The band gap, mean nearest-neighbour distance and ionisation energy given here for 12 films with (10-10) faces are results of PBE calculations carried out with VASP 6.6.1.

```
crystal         crystal structure                     film  band gap (eV)  mean nearest-neighbour distance (Å)  ionisation energy (eV)
ScAlN2(10-10)                R-3m                    4.4 Å          0.149                                 1.94                   3.447
LiZnSb(10-10)              P6_3mc                    7.7 Å          0.252                                 2.61                   4.026
HgTe(10-10)                P3_121                   13.7 Å          0.688                                 2.75                   4.786
ScGa3N4(10-10)                  –  11 Å, Sc at the surface          1.279                                 1.97                   3.505
InAs(10-10)              wurtzite                    3.8 Å          1.314                                 2.64                   5.063
MgZn5O6(10-10)               P31m                   14.8 Å          1.373                                 1.97                   6.206
ScInO3(10-10)            P6_3/mmc                    6.0 Å          1.470                                 2.07                   6.032
ScAl4N5(10-10)                  –  14 Å, Sc at the surface          1.650                                 1.91                   3.584
Zn3SeS2(10-10)                  –  10 Å, Se at the surface          1.770                                 2.35                   5.518
AlSb(10-10)              wurtzite                    3.8 Å          1.809                                 2.66                   5.218
Mg3Te2S(10-10)                  –   12 Å, S at the surface          2.302                                 2.61                   5.681
Rb2SnF6(10-10)              P-3m1                   16.1 Å          5.134                                 2.22                   7.411
```

The band gap ranges from 0.149 eV for ScAlN2(10-10) to 5.134 eV for Rb2SnF6(10-10). A tendency is seen for the band gap to be larger in crystals whose ionisation energy is higher. MgZn5O6(10-10) does not follow this tendency. Compared with AlSb(10-10), it has the higher ionisation energy (6.206 eV against 5.218 eV), but the smaller band gap (1.373 eV against 1.809 eV).